## Crystals of space group I-4m2 and their calculated density, minimum direct gap and mean nearest-neighbour distance

I ran revPBE+D3(BJ) calculations in CP2K 2026.2 for 13 crystals of space group I-4m2, and the table gives the resulting density, minimum direct gap and mean nearest-neighbour distance.

| crystal | density (g/cm³) | minimum direct gap (eV) | mean nearest-neighbour distance (Å) |
|---|---|---|---|
| Sn2CO2 | 6.406 | 0.23 | 2.0505 |
| Cd2HgSe2S | 6.199 | 0.24 | 2.5957 |
| Ga4InAs5 | 5.389 | 0.25 | 2.4723 |
| Zn2HgTe2Se | 6.553 | 0.29 | 2.5897 |
| Cd5TeSe4 | 5.641 | 0.58 | 2.6660 |
| Ga4InN5 | 6.251 | 0.99 | 1.9830 |
| Cd2PbSe2S | 5.581 | 1.12 | 2.6588 |
| Zn5TeSe4 | 5.450 | 1.22 | 2.4669 |
| Al3Ga2As5 | 4.417 | 1.33 | 2.4357 |
| Ge2CO2 | 5.245 | 1.49 | 1.8473 |
| Ga4InP5 | 4.354 | 1.51 | 2.3711 |
| Ca4SbBr2N | 3.669 | 1.81 | 2.6936 |
| Mg5TeSe4 | 3.457 | 2.17 | 2.5871 |

Crystals with a higher density tend to have a smaller minimum direct gap, although the trend is not strict. Compare Ga4InN5 with Ga4InAs5. The density is 6.251 g/cm³ for Ga4InN5 and 5.389 g/cm³ for Ga4InAs5, so it is higher for Ga4InN5, yet the minimum direct gap of Ga4InN5, 0.99 eV, is larger than the 0.25 eV of Ga4InAs5. Of the crystals listed, Zn2HgTe2Se has the highest density, at 6.553 g/cm³, while Mg5TeSe4 has the lowest, at 3.457 g/cm³.